In the table that follows, 10 crystals that contain titanium are listed together with their mean nearest-neighbour distances, as calculated with rigid-ion Morse in LAMMPS. The column of mean atomic masses is derived from the formulae and does not depend on the calculations.

```
crystal              mean nearest-neighbour distance (Å)  mean atomic mass (u)
Sr2ZrTiO6 (Fm-3m)                                   2.15                 41.03
Ba2CaTi3O9 (P4/mmm)                                 2.12                 40.16
Zr3TiO8 (Pmm2)                                      2.04                 37.46
Zr3TiO8 (R-3m)                                      2.16                 37.46
SrCaTiO4 (I4mm)                                     2.08                 34.22
ZrTiO4 (Pmma)                                       1.99                 33.85
TiGe3O8 (Immm)                                      1.90                 32.81
TiGe3O8 (Cmmm)                                      1.90                 32.81
Ti3SnO8 (C222)                                      1.92                 32.53
TiO2 (P4_12_12)                                     1.78                 26.62
```

Crystals with a larger mean nearest-neighbour distance tend to have a higher mean atomic mass as well. Comparison of Zr3TiO8 (R-3m) with Ba2CaTi3O9 shows a departure from this pattern. The mean nearest-neighbour distance of Zr3TiO8 (R-3m) is larger (2.16 Å compared with 2.12 Å), whereas its mean atomic mass is lower (37.46 u compared with 40.16 u). The largest mean nearest-neighbour distance in the table is found for Zr3TiO8 (R-3m) (2.16 Å), and the smallest mean nearest-neighbour distance for TiO2 (1.78 Å).

It should be kept in mind that these calculations say nothing about whether all of the crystals can be made. Some of them exist only on paper.